### Films that contain lead and their calculated electron affinity, ionisation energy and minimum direct gap

For this numerical experiment the electron affinity, ionisation energy and minimum direct gap of 7 films that contain lead were calculated with HSE06@PBE, using GPAW, and the results are collected in the following table. Before these calculations, the crystal structures had been relaxed with PBE.

\begin{tabular}{lrrrrr}
\hline
crystal & crystal structure & film & electron affinity (eV) & ionisation energy (eV) & minimum direct gap (eV) \\
\hline
PbSb2O6(11-20) & P-31m & 8.1 Å & 4.7 & 8.177 & 3.50 \\
MoPbO4(001) & I4\_1/a & 15.4 Å & 3.9 & 8.077 & 4.22 \\
Pb2O3(010) & P2\_1/c & 5.8 Å & 4.3 & 6.527 & 2.20 \\
Si5PbC6(10-10) & P31m & 9.6 Å & 4.0 & 6.358 & 2.76 \\
SnPbTeSe(11-20) & R3m & 6.7 Å & 3.9 & 4.718 & 1.15 \\
SnPb2S3(110) & I4/mmm & 11.9 Å & 3.0 & 4.696 & 1.65 \\
Si3Pb2C5(100) & C2 & 7.5 Å & 3.3 & 3.919 & 0.88 \\
\hline
\end{tabular}

A general tendency emerges from the data, in that a larger minimum direct gap is usually found in crystals with a higher ionisation energy. An exception to the trend appears when PbSb2O6(11-20) is compared with MoPbO4(001). The ionisation energy of PbSb2O6(11-20), 8.177 eV, is higher than that of MoPbO4(001), 8.077 eV, and still its minimum direct gap is smaller, 3.50 eV against 4.22 eV.

Averaged over the 3 crystals that contain oxygen, the minimum direct gap comes to 3.31 eV, compared with 1.61 eV for the others. Within the table, MoPbO4(001) has the largest minimum direct gap, at 4.22 eV, while Si3Pb2C5(100) has the smallest, at 0.88 eV.